Computed band gap and effective electron mass for a set of crystals of space group P3m1

This section reports the band gap and effective electron mass of 6 crystals of space group P3m1. The values were calculated with GPAW, using r2SCAN+D3(BJ). Prior to these calculations, the structures had been relaxed using r2SCAN. The mean atomic mass listed for each crystal is fixed by its formula rather than computed.

| crystal | band gap (eV) | electron mass (mₑ) | mean atomic mass (u) |
|---|---|---|---|
| Al3As2P | 1.745 | 0.3 | 44 |
| Zn2TeSe | 1.001 | 0.1 | 84 |
| Al6SbAs3P2 | 0.823 | 0.4 | 48 |
| Al2SbAs | 0.883 | 0.2 | 63 |
| Al2Ga4As3P3 | 1.285 | 0.2 | 54 |
| LiSbS2 | 0.718 | 0.9 | 48 |

The effective electron masses range from 0.1 mₑ for Zn2TeSe to 0.9 mₑ for LiSbS2. When the crystals are compared in pairs, the one with the higher mean atomic mass usually has the smaller effective electron mass.

A counterexample is LiSbS2, whose mean atomic mass (48 u) is higher than that of Al3As2P (44 u) but whose effective electron mass (0.9 mₑ) is larger than the value for Al3As2P (0.3 mₑ). The mean effective electron mass is 0.5 mₑ among the 3 crystals that contain antimony and 0.2 mₑ among those that do not.